### Computed change in volume per atom, distance to the site's neighbours and substitution energy across point defects in crystals that contain copper

Listed here are 11 point defects in crystals that contain copper with their change in volume per atom, distance to the site's neighbours and substitution energy, each obtained from a PBEsol calculation in the unnamed code.

| crystal | crystal structure | defect | change in volume (%) | mean distance to neighbours (Å) | substitution energy (eV) |
|---|---|---|---|---|---|
| CuAgHgSiSe4 | I-4 | Cd-doped, cell of 32 atoms | -0.105 | 2.67 | -0.7 |
| Cu6Hg3As4S12 | R3 | O-doped, cell of 25 atoms | -0.686 | 2.35 | -0.6 |
| GaCuHg2S4 | I-4 | In-doped, cell of 32 atoms | 0.931 | 2.52 | -0.1 |
| Al4CuRu | I422 | Zn-doped, cell of 24 atoms | 0.360 | 2.60 | 0.4 |
| AlCu | C2/m | Ag-doped, cell of 30 atoms | 1.727 | 2.65 | 0.6 |
| Al2CuAgTe4 | I-4 | P-doped, cell of 32 atoms | -2.264 | 2.33 | 0.6 |
| ZnCu2SiTe4 | I-42m | Au-doped, cell of 32 atoms | 0.179 | 2.69 | 0.7 |
| GaCuHg2Se4 | I-42m | Sb-doped, cell of 32 atoms | 1.862 | 2.79 | 1.5 |
| Cu2ZnSnSe4 | I-42m | Ge-doped, cell of 32 atoms | -0.086 | 2.46 | 1.8 |
| InCuSe2 | I-42d | Mo-doped, cell of 32 atoms | -1.238 | 2.43 | 2.4 |
| Cu2ZnSnS4 | I-4 | C-doped, cell of 32 atoms | -2.663 | 1.98 | 4.1 |

Among these crystals, Sb-doped GaCuHg2Se4 has the largest change in volume per atom (1.862 %) and C-doped Cu2ZnSnS4 the smallest (-2.663 %). With some exceptions, the crystals whose distance to the site's neighbours is larger also show a larger change in volume per atom. Against this trend, Cd-doped CuAgHgSiSe4 has a larger distance to the site's neighbours than In-doped GaCuHg2S4 (2.67 Å and 2.52 Å), but its change in volume per atom of -0.105 % is smaller than the 0.931 % of In-doped GaCuHg2S4. Similar distances to the site's neighbours do not mean similar changes in volume per atom, as Cd-doped CuAgHgSiSe4 and Ag-doped AlCu show with 2.67 Å and 2.65 Å against -0.105 % and 1.727 %.

Here the defects carry no charge, and the energies assume exchange of atoms with the pure elements.